# Data brief: Young's modulus, Debye temperature, maximum zone-centre phonon frequency without LO shift and formation energy of crystals of two elements

Calculated values of Young's modulus, Debye temperature, maximum zone-centre phonon frequency without LO shift and formation energy are given for 17 crystals of two elements. The calculations used PBEsol in VASP.

| crystal | structure | Young's modulus (GPa) | elastic Debye temperature (K) | max. phonon at Γ, no LO shift (cm⁻¹) | formation energy (eV/atom) |
|---|---|---|---|---|---|
| La2O3 | R-3c | 110.4 | 332.1 | 509.4 | -3.467 |
| SrAs | P-62m | 64.0 | 253.3 | 228.7 | -1.078 |
| ZrSi | Pnma | 246.1 | 532.0 | 402.7 | -1.026 |
| TiSi | Cmcm | 240.8 | 639.6 | 462.7 | -0.849 |
| Cs2Se3 | Cmc2_1 | 18.0 | 124.6 | 241.7 | -0.838 |
| CdS | rock salt | 99.1 | 307.8 | 142.7 | -0.536 |
| BeNi | CsCl type | 256.2 | 633.3 | 500.9 | -0.492 |
| HfB | rock salt | 237.2 | 393.7 | 472.6 | -0.431 |
| BeTe | wurtzite | 99.2 | 329.8 | 509.5 | -0.343 |
| Ni3Ge2 | P-6m2 | 170.2 | 393.3 | 346.1 | -0.325 |
| Rh2W | Cmcm | 404.0 | 440.0 | 250.1 | -0.236 |
| VFe | CsCl type | 170.6 | 423.8 | 210.8 | -0.167 |
| W2Mo | I4/mmm | 379.4 | 396.8 | 249.1 | -0.008 |
| Si11Ge | P3m1 | 147.1 | 578.9 | 498.9 | 0.013 |
| AuPt | R-3m | 148.7 | 216.4 | 176.0 | 0.027 |
| CoCu3 | Cmmm | 187.1 | 411.0 | 278.5 | 0.122 |
| Al3In | Cmmm | 47.1 | 250.8 | 262.4 | 0.133 |

On the whole, the Young's modulus rises with the Debye temperature. Si11Ge and HfB run against this: Si11Ge has the higher Debye temperature (578.9 K against 393.7 K), yet its Young's modulus is lower, 147.1 GPa against 237.2 GPa. Values of Young's modulus range from 18.0 GPa for Cs2Se3 to 404.0 GPa for Rh2W. With Debye temperature values of 393.3 K and 396.8 K, Ni3Ge2 and W2Mo are nearly matched, while their Young's modulus values of 170.2 GPa and 379.4 GPa are not.